**A worked example: maximum zone-centre phonon frequency without LO shift, shear modulus and Fermi velocity in crystals with the Heusler structure**

We calculated the maximum zone-centre phonon frequency without LO shift, shear modulus and Fermi velocity of 6 crystals with the Heusler structure with PBE, running the calculations in Quantum ESPRESSO. The table gathers the results.

\begin{tabular}{lrrr}
\hline
crystal & max. phonon at Γ, no LO shift (cm⁻¹) & shear modulus (GPa) & mean Fermi velocity (×10⁵ m/s) \\
\hline
Hf2NiRu & 160 & 50.1 & 3.906 \\
MgCdAg2 & 198 & 21.1 & 13.661 \\
ZrCu2Au & 209 & 41.9 & 4.583 \\
TiNbRu2 & 210 & 67.5 & 3.257 \\
TiTaRu2 & 213 & 73.7 & 3.352 \\
LiIn2Ru & 328 & 41.6 & 6.334 \\
\hline
\end{tabular}

Start by finding the ends of the range. TiTaRu2 has the highest shear modulus in the table, 73.7 GPa, and MgCdAg2 has the lowest shear modulus, 21.1 GPa. A crystal with a higher Fermi velocity will, more often than not, have a lower shear modulus. The trend breaks for TiTaRu2 and TiNbRu2: TiTaRu2 has a higher Fermi velocity (3.352 ×10⁵ m/s, against 3.257 ×10⁵ m/s for TiNbRu2), but the shear modulus of TiTaRu2 is higher, at 73.7 GPa against 67.5 GPa.